This table holds the density of states near the Fermi level and mean nearest-neighbour distance of 12 crystals that contain scandium, calculated with r2SCAN in VASP.

\begin{tabular}{lrrr}
\hline
crystal & structure & DOS within 0.2 eV of the Fermi level (states/eV per atom) & mean nearest-neighbour distance (Å) \\
\hline
ScB2C2 & P4/mbm & 0.18 & 1.712 \\
ScC2 & P6/mmm & 0.33 & 1.894 \\
KScRu2O6 & I-42m & 0.55 & 2.036 \\
ScAlGeO & R-3m & 0.10 & 2.119 \\
Sc2CO & R-3m & 0.03 & 2.277 \\
ScSn3N4 & Pm-3m & 0.35 & 2.382 \\
ScP2 & P6/mmm & 0.43 & 2.534 \\
ScAl2GaAs4 & I4/mmm & 0.33 & 2.625 \\
Y3Sc3FeSb2 & Amm2 & 0.93 & 2.885 \\
ScTe & P6\_3/mmc & 0.57 & 2.923 \\
ScTa & P-3m1 & 1.09 & 3.017 \\
Lu3Sc5Se & P-62m & 1.04 & 3.023 \\
\hline
\end{tabular}

On the whole, the mean nearest-neighbour distance is larger where the density of states near the Fermi level is higher. KScRu2O6 and ScAl2GaAs4 go against this. KScRu2O6 has the higher density of states near the Fermi level of the two, 0.55 states/eV per atom compared with 0.33 states/eV per atom, but its mean nearest-neighbour distance, 2.036 Å, is smaller than the 2.625 Å of ScAl2GaAs4. I see the same break in the pattern for ScC2 compared with Sc2CO. ScC2 has a higher density of states near the Fermi level, 0.33 states/eV per atom to 0.03 states/eV per atom, while its mean nearest-neighbour distance (1.894 Å) is smaller than that of Sc2CO (2.277 Å). Lu3Sc5Se has the largest mean nearest-neighbour distance in the table, 3.023 Å, and ScB2C2 has the smallest mean nearest-neighbour distance, 1.712 Å.